This screening covers 7 point defects in crystals that contain potassium. For each crystal, the gap between filled and empty levels and maximum atomic spin moment were computed at the r2SCAN level using VASP 6.6.1. The crystal structures were relaxed beforehand with PBEsol.

| crystal | crystal structure | defect | gap between filled and empty levels (eV) | max. spin moment of an atom (μB) |
|---|---|---|---|---|
| KAlF4 | P4/mbm | F interstitial, cell of 25 atoms | 2.171 | 0.6 |
| KReO4 | I4_1/a | H interstitial, cell of 25 atoms | 1.012 | 0.7 |
| RbKNb2O6 | Amm2 | 16.7% N | 0.329 | 0.5 |
| CsKIBr | Pmm2 | Br vacancy, +1% biaxial strain in the (100) plane, cell of 31 atoms | 0.205 | 0.0 |
| KLiSnN2 | P-4m2 | Ga-doped, cell of 30 atoms | 0.000 | 0.1 |
| K2SnO3 | Pnma | K vacancy, cell of 23 atoms | 0.000 | 0.3 |
| K2PdCl4 | P4/mmm | Pd vacancy, +0.75% biaxial strain in the (001) plane, cell of 27 atoms | 0.000 | 0.2 |

The maximum atomic spin moment generally increases with the gap between filled and empty levels. This holds for most, though not necessarily all, of the crystals. An example against the trend is the Br vacancy in CsKIBr. Its gap between filled and empty levels of 0.205 eV exceeds the 0.000 eV of the K vacancy in K2SnO3. Its maximum atomic spin moment of 0.0 μB is nonetheless smaller than that of the K vacancy in K2SnO3, which is 0.3 μB.